The mean nearest-neighbour distance, transverse speed of sound, bulk modulus and shear modulus of crystals that contain tantalum

Calculations with PBEsol in VASP give the mean nearest-neighbour distance, transverse speed of sound, bulk modulus and shear modulus of the 6 crystals that contain tantalum listed in the table below.

```
crystal,structure,mean nearest-neighbour distance (Å),transverse speed of sound (km/s),bulk modulus (GPa),shear modulus (GPa)
TaSiAs,P4/nmm,2.596,3.3,174.54,110.66
TaGaO4,I4_1/amd,1.845,3.3,248.43,84.67
TaNbP2,P4/mmm,2.507,3.2,192.07,87.63
LiTaNbAgO6,R3,1.979,2.8,121.62,55.98
TaFe3,Fm-3m,2.519,2.8,241.27,93.51
TaMoN,R3m,2.135,2.5,302.80,82.71
```

The largest mean nearest-neighbour distance in the table belongs to TaSiAs (2.596 Å), the smallest to TaGaO4 (1.845 Å). As a broad tendency, the crystals with the higher shear modulus are also those with the larger mean nearest-neighbour distance, but the tendency admits exceptions. The tendency does not hold for TaGaO4 and LiTaNbAgO6. Here the crystal with the higher shear modulus, TaGaO4 (84.67 GPa against 55.98 GPa), has the smaller mean nearest-neighbour distance: 1.845 Å against 1.979 Å.